# Crystals of space group P4/mmm that contain lead: density and volume per atom

This brief covers 12 crystals of space group P4/mmm that contain lead. The density and volume per atom in the table come from my PET-OMat-S calculations in UPET 0.3.1. The mean atomic mass needs no calculation. It is fixed by the formula.

```
crystal    density (g/cm³)  volume per atom (Å³)  mean atomic mass (u)
Al2SnPbO6              7.3                 10.78                  47.6
Ba2TiPbO6              7.0                 14.79                  62.6
CrPbO2                 8.1                 14.99                  72.8
YTaPb2O6               8.6                 15.00                  78.0
CdPbO2                 9.1                 16.04                  87.9
GaPt6Pb               18.2                 16.48                 180.9
MgPbS2                 5.3                 23.16                  73.9
CdPbS2                 6.6                 24.12                  95.9
Sn3PbSeS3              5.8                 26.27                  92.3
CdPbSe2                7.3                 27.04                 119.4
GePb3Te4               7.4                 33.64                 150.6
CdPb3Te4               7.6                 33.92                 155.6
```

Where the mean atomic mass is higher, the volume per atom is usually larger too. I note an exception in GaPt6Pb and Sn3PbSeS3. The mean atomic mass is 180.9 u for GaPt6Pb and 92.3 u for Sn3PbSeS3, and the volume per atom is 16.48 Å³ and 26.27 Å³, so the volume per atom of GaPt6Pb is smaller.

Down the group, the volume per atom grows step by step: CdPbO2 16.04 Å³, CdPbS2 24.12 Å³, CdPbSe2 27.04 Å³. I find the largest volume per atom for CdPb3Te4 (33.92 Å³) and the smallest for Al2SnPbO6 (10.78 Å³). Mean volume per atom: 14.32 Å³ for the 5 crystals that contain oxygen, 26.38 Å³ for all others.

Caveat: calculations of this kind say nothing about whether all of these crystals can be made, and some have only been described on paper.